# Crystals that contain cadmium: volume per atom and density

The table below lists the volume per atom and density of 12 crystals that contain cadmium, all calculated with PBEsol in VASP.

| crystal | structure | volume per atom (Å³) | density (g/cm³) |
|---|---|---|---|
| MgCd3Te4 | Amm2 | 34.0 | 5.3 |
| CdSnTe2 | R-3m | 29.0 | 7.0 |
| GdCd | CsCl type | 25.6 | 8.7 |
| CdPbCl4 | P4/mmm | 25.0 | 5.1 |
| CdAg3 | Cu3Au type | 17.3 | 10.5 |
| ZnCdO2 | P3m1 | 14.0 | 6.2 |
| CdCu3 | Cu3Au type | 13.4 | 9.4 |
| CdF2 | P6_3mc | 13.3 | 6.3 |
| CdF2 | fluorite | 13.1 | 6.4 |
| CdH2 | I4_1/amd | 12.8 | 4.9 |
| CdO2 | fluorite | 12.1 | 6.6 |
| GaCdH5 | P4/mmm | 8.1 | 5.5 |

Sorting by density leaves the volume per atom without a clear pattern. Dividing the mean atomic mass, in u, by the volume per atom, in Å³, and multiplying by 1.6605 gives the density in g/cm³. Of the crystals in the table, CdAg3 has the highest density, at 10.5 g/cm³, and CdH2 has the lowest density, at 4.9 g/cm³.